## Computed band gaps of crystals of space group C2/c

The table below lists the band gaps of 13 crystals of space group C2/c, calculated with r2SCAN+rVV10 in VASP. The crystal structures were relaxed beforehand with r2SCAN, a different method from the one used for these calculations. The mean atomic mass follows from the formula of each crystal, so it is not a calculated result.

| crystal | mean atomic mass (u) | band gap (eV) |
|---|---|---|
| HfNb3N4 | 64 | 0.0 |
| Ta3WC4 | 97 | 0.0 |
| TaW2Mo | 161 | 0.0 |
| AuO | 106 | 0.0 |
| YTaS4 | 66 | 0.8 |
| Cd2P3I | 74 | 1.4 |
| AgSbS2 | 73 | 1.6 |
| BaCuAgO2 | 68 | 2.1 |
| TaAsO5 | 48 | 4.1 |
| TaPO5 | 42 | 4.1 |
| K2CO3 | 23 | 4.5 |
| YTaO4 | 56 | 4.6 |
| MgSiO3 | 20 | 5.4 |

If you split the table into the 7 crystals that contain oxygen and the rest, the mean band gap is 3.5 eV for the first group and 0.6 eV for the second. On the whole, the mean atomic mass falls as the band gap rises: where the band gap is larger, the mean atomic mass is mostly lower. Cd2P3I and HfNb3N4 go against this tendency. The band gap is 1.4 eV for Cd2P3I and 0.0 eV for HfNb3N4, so it is larger for Cd2P3I, but the mean atomic mass of Cd2P3I is higher: 74 u compared with 64 u.